For 10 crystals that contain boron we have calculated the longitudinal speed of sound and transverse speed of sound with LDA, using GPAW, and the results are collected in the following table.

```json
[
  {"crystal": "TiAl2B6", "structure": "R-3m", "longitudinal speed of sound (km/s)": 10.7, "transverse speed of sound (km/s)": 6.418},
  {"crystal": "InBSb2", "structure": "P-4m2", "longitudinal speed of sound (km/s)": 4.2, "transverse speed of sound (km/s)": 2.194},
  {"crystal": "Ti2AlB6", "structure": "R-3m", "longitudinal speed of sound (km/s)": 11.5, "transverse speed of sound (km/s)": 7.369},
  {"crystal": "InBPN", "structure": "P3m1", "longitudinal speed of sound (km/s)": 6.9, "transverse speed of sound (km/s)": 3.925},
  {"crystal": "GaB2SbAs2", "structure": "I-4m2", "longitudinal speed of sound (km/s)": 6.0, "transverse speed of sound (km/s)": 3.625},
  {"crystal": "GaBP2", "structure": "P3m1", "longitudinal speed of sound (km/s)": 7.7, "transverse speed of sound (km/s)": 4.608},
  {"crystal": "BP", "structure": "wurtzite", "longitudinal speed of sound (km/s)": 11.5, "transverse speed of sound (km/s)": 7.434},
  {"crystal": "GaBP2", "structure": "P-4m2", "longitudinal speed of sound (km/s)": 7.8, "transverse speed of sound (km/s)": 4.666},
  {"crystal": "LuB2", "structure": "P6/mmm", "longitudinal speed of sound (km/s)": 6.7, "transverse speed of sound (km/s)": 4.344},
  {"crystal": "LuBSe3", "structure": "R-3c", "longitudinal speed of sound (km/s)": 4.0, "transverse speed of sound (km/s)": 2.049}
]
```

Crystals with a higher longitudinal speed of sound tend to have a higher transverse speed of sound as well, though the rule is not without exceptions. One departure from the rule is found in InBPN, whose longitudinal speed of sound of 6.9 km/s is higher than the 6.7 km/s of LuB2, while its transverse speed of sound of 3.925 km/s is lower than the 4.344 km/s of LuB2. The highest transverse speed of sound in the table belongs to BP (7.434 km/s), the lowest to LuBSe3 (2.049 km/s).